Ionisation energy, electron affinity and band gap of sheets that contain sulfur

For 7 sheets that contain sulfur we computed the ionisation energy, electron affinity and band gap with vdW-DF-cx in VASP, and the results are collected in the table. Before these calculations, the structures had already been relaxed with PBE+D3(BJ).

```
crystal                form  ionisation energy (eV)  electron affinity (eV)  band gap (eV)
Cu2WS4         single layer                    5.76                    4.15            1.6
ZrHf2S6            2 layers                    6.42                    5.38            1.0
In2S3              3 layers                    6.73                    6.12            0.6
In2SeS             4 layers                    5.66                    4.86            0.8
GaS      parallel, S over S                    6.17                    3.94            2.2
Mo2Se3S            2 layers                    5.51                    4.36            1.1
MoS2               4 layers                    5.36                    4.47            0.9
```

Sorted from the largest electron affinity to the smallest electron affinity, the list starts with In2S3 at 6.12 eV and ends with GaS at 3.94 eV. Most crystals with a larger band gap show a smaller electron affinity, but this holds as a tendency rather than a rule. An example that breaks the trend is ZrHf2S6, which has a larger band gap than In2SeS (1.0 eV and 0.8 eV) but an electron affinity that is larger (5.38 eV and 4.86 eV).